What follows is a table of 12 films that contain nickel with their mean nearest-neighbour distance, density of states near the Fermi level, surface energy and work function. None of the values is measured. All were calculated at the LDA level using CP2K.

| crystal | crystal structure | film | mean nearest-neighbour distance (Å) | DOS within 0.2 eV of the Fermi level (states/eV per atom) | surface energy (J/m²) | work function (eV) |
|---|---|---|---|---|---|---|
| VNi2(110) | Immm | 10.2 Å | 2.4060 | 0.9 | 2.821 | 5.1 |
| CoNiSi4(100) | P4/nmm | 5.6 Å | 2.2702 | 0.5 | 1.950 | 5.1 |
| Ni3Ge(111) | Cu3Au type | 10.2 Å | 2.4374 | 1.1 | 2.166 | 5.1 |
| Ni2AsP(11-20) | P-6m2 | 5.2 Å | 2.2231 | 0.7 | 1.507 | 5.1 |
| NiSb2(010) | Pnnm | 9.4 Å | 2.4691 | 0.5 | 1.023 | 4.7 |
| NiTe(11-20) | NiAs type | 7.9 Å | 2.5035 | 0.7 | 0.740 | 4.7 |
| NiCuSb2(10-10) | P-3m1 | 10.5 Å | 2.5007 | 0.5 | 0.930 | 4.6 |
| Ni2SiGe(010) | P2_1/m | 5.0 Å | 2.2364 | 0.4 | 2.067 | 4.6 |
| Ni2B(100) | I4/mcm | 7.4 Å | 1.9816 | 0.7 | 3.389 | 4.5 |
| NiGe(11-20) | R-3m | 5.6 Å | 2.3291 | 0.6 | 1.130 | 4.5 |
| Al3Ni(010) | C2/m | 6.9 Å | 2.4923 | 0.5 | 1.385 | 4.3 |
| LaNi2P2(100) | I4/mmm | 8.0 Å | 2.3187 | 0.7 | 1.563 | 4.1 |

No crystal in the table exceeds NiTe(11-20) in mean nearest-neighbour distance, which reaches 2.5035 Å there, and none falls below Ni2B(100), at 1.9816 Å. There is an inverse tendency here: a higher surface energy usually comes with a smaller mean nearest-neighbour distance. One exception is VNi2(110) compared with Ni2AsP(11-20). Although the surface energy of VNi2(110) is higher, at 2.821 J/m² against 1.507 J/m², its mean nearest-neighbour distance of 2.4060 Å is larger than the 2.2231 Å of Ni2AsP(11-20).